Below are 10 films with (010) faces that contain phosphorus with their mean nearest-neighbour distance and surface energy. All values were calculated in UPET 0.3.1 at the PET-OMat-S level.

```json
[
  {"crystal": "Nb3AsP2(010)", "crystal structure": "Imm2", "film": "5.1 Å", "mean nearest-neighbour distance (Å)": 2.486, "surface energy (J/m²)": 2.333},
  {"crystal": "CdPbAsP(010)", "crystal structure": "Cc", "film": "4.3 Å", "mean nearest-neighbour distance (Å)": 2.582, "surface energy (J/m²)": 0.363},
  {"crystal": "Ga4Sb2AsP(010)", "crystal structure": "Cm", "film": "8.3 Å", "mean nearest-neighbour distance (Å)": 2.475, "surface energy (J/m²)": 0.468},
  {"crystal": "GaIn3As2P2(010)", "crystal structure": "Cm", "film": "6.2 Å", "mean nearest-neighbour distance (Å)": 2.505, "surface energy (J/m²)": 0.554},
  {"crystal": "Al2GaInP4(010)", "crystal structure": "Cm", "film": "9.8 Å", "mean nearest-neighbour distance (Å)": 2.383, "surface energy (J/m²)": 0.754},
  {"crystal": "AlGa3As3P(010)", "crystal structure": "Cm", "film": "4.0 Å", "mean nearest-neighbour distance (Å)": 2.379, "surface energy (J/m²)": 0.503},
  {"crystal": "Al3AsP2(010)", "crystal structure": "Imm2", "film": "17.8 Å", "mean nearest-neighbour distance (Å)": 2.382, "surface energy (J/m²)": 0.890},
  {"crystal": "Ta2AsP(010)", "crystal structure": "Imm2", "film": "5.1 Å", "mean nearest-neighbour distance (Å)": 2.519, "surface energy (J/m²)": 2.471},
  {"crystal": "Mn2CoNiP2(010)", "crystal structure": "P2_1/m", "film": "6.8 Å", "mean nearest-neighbour distance (Å)": 2.254, "surface energy (J/m²)": 1.893},
  {"crystal": "ZrMoP2(010)", "crystal structure": "Imm2", "film": "6.8 Å", "mean nearest-neighbour distance (Å)": 2.500, "surface energy (J/m²)": 1.681}
]
```

CdPbAsP(010) has the largest mean nearest-neighbour distance, at 2.582 Å. Mn2CoNiP2(010) has the smallest, at 2.254 Å. The mean nearest-neighbour distance does not follow the surface energy in any obvious way across these crystals.